### Calculated effective electron mass and band gap of crystals that contain oxygen

The table lists the effective electron mass and band gap of 11 crystals that contain oxygen. The values were calculated with r2SCAN in the unnamed code. All structures were first relaxed with PBE. The values were then calculated on these structures. The mean atomic mass was not computed in the calculations. It is derived from the formula.

| crystal | electron mass (mₑ) | mean atomic mass (u) | band gap (eV) |
|---|---|---|---|
| HfO2 (P2_1/c) | 1.506 | 70.16 | 4.54 |
| Lu4NbGaO10 (Cc) | 0.593 | 63.91 | 3.86 |
| SrSnO3 (I4/mcm) | 0.294 | 50.87 | 2.17 |
| Zr3HfO8 (P1) | 1.692 | 48.35 | 4.19 |
| HfSeO5 (Pnma) | 0.653 | 48.21 | 3.33 |
| GaInO3 (Cm) | 0.207 | 46.51 | 1.71 |
| ZnSnO3 (C2/m) | 0.271 | 46.42 | 2.10 |
| Zn2Ga2CdO6 (R3m) | 0.192 | 43.51 | 0.75 |
| Sc2GaInO6 (Cm) | 0.463 | 37.04 | 3.65 |
| SrCaTi2O6 (Pmm2) | 0.704 | 31.94 | 2.46 |
| Na4SiGeS4O2 (Cm) | 0.459 | 29.41 | 3.06 |

The band gap and the effective electron mass tend to rise together. A larger band gap usually goes with a larger effective electron mass. Sc2GaInO6 and SrCaTi2O6 are an exception. Sc2GaInO6 has the larger band gap (3.65 eV against 2.46 eV). Yet its effective electron mass is smaller, at 0.463 mₑ against 0.704 mₑ. The 3 crystals that contain hafnium have a mean band gap of 4.02 eV. The others have a mean of 2.47 eV. The band gap of HfO2 is 4.54 eV. This is the largest value in the table. The band gap of Zn2Ga2CdO6 is the smallest, at 0.75 eV. Not every crystal listed here is known to be possible to make. Calculations of this kind cannot decide this, and some of the crystals exist only on paper.